# Tabulated shear modulus and effective electron mass for crystals that contain aluminium

For 8 crystals that contain aluminium, the shear modulus and effective electron mass were computed with SIESTA using PBE. The values are collected in the table below.

```json
[
  {"crystal": "AlF3", "structure": "R-3c", "shear modulus (GPa)": 58.97, "electron mass (mₑ)": 0.597},
  {"crystal": "NbAlO4", "structure": "I4_1/a", "shear modulus (GPa)": 42.75, "electron mass (mₑ)": 1.787},
  {"crystal": "GaAlAs2", "structure": "P-4m2", "shear modulus (GPa)": 40.30, "electron mass (mₑ)": 0.064},
  {"crystal": "Al2GaAs3", "structure": "I-4m2", "shear modulus (GPa)": 39.99, "electron mass (mₑ)": 0.075},
  {"crystal": "AlIn2AsP2", "structure": "P3m1", "shear modulus (GPa)": 33.34, "electron mass (mₑ)": 0.056},
  {"crystal": "Al3Sb2As", "structure": "P3m1", "shear modulus (GPa)": 32.14, "electron mass (mₑ)": 0.088},
  {"crystal": "MgZnAl4Se8", "structure": "F-43m", "shear modulus (GPa)": 29.20, "electron mass (mₑ)": 0.110},
  {"crystal": "AlAgSe2", "structure": "I-42d", "shear modulus (GPa)": 14.52, "electron mass (mₑ)": 0.136}
]
```

No crystal in the table exceeds NbAlO4 in effective electron mass (1.787 mₑ), and none falls below AlIn2AsP2 (0.056 mₑ). Across these crystals, shear modulus and effective electron mass appear to vary independently of one another. The 4 crystals that contain arsenic have a mean effective electron mass of 0.071 mₑ, compared with 0.657 mₑ for the rest.